Calculated band gap on the k-point mesh and maximum atomic spin moment of crystals that contain manganese

We calculated the band gap on the k-point mesh and maximum atomic spin moment of 13 crystals that contain manganese at the r2SCAN level with VASP. The values are listed in the table below. The crystal structures had previously been relaxed with PBE+U. Gaps under 0.1 eV are given as zero. The mean atomic mass is fixed by the chemical formula and is therefore not a result of the calculations.

```
crystal    structure  gap on the k-point mesh (eV)  max. spin moment of an atom (μB)  mean atomic mass (u)
Mn3BiF12       Im-3m                          0.00                              3.85                    38
KMn2CdF7        Imma                          1.31                              4.61                    36
Li3MnF7          R3m                          2.32                              2.82                    19
MnBO3           C2/c                          0.14                              3.84                    23
CaLiMnF6          Cc                          0.95                              3.74                    24
Ba4MnFeO6         Cc                          0.78                              4.26                    63
K2MnHgF6      I4/mmm                          0.52                              4.52                    45
RbMn4F13         I-4                          1.54                              3.76                    31
MnAgP2O7        P2_1                          0.82                              3.82                    31
Mn2SnO4         Imma                          0.00                              4.51                    42
LiV3Mn2O8       C2/m                          0.21                              4.41                    28
RbMn3F10        Pmma                          0.00                              4.04                    31
Ca3MnNiO6       R-3c                          2.22                              2.83                    30
```

The values of maximum atomic spin moment span the interval between 2.82 μB, for Li3MnF7, and 4.61 μB, for KMn2CdF7. As a rule, though not in every case, the mean atomic mass is higher for crystals whose maximum atomic spin moment is larger. KMn2CdF7 and Ba4MnFeO6 provide a counterexample. The maximum atomic spin moment of KMn2CdF7 is larger (4.61 μB against 4.26 μB), but the mean atomic mass of KMn2CdF7 is lower (36 u against 63 u).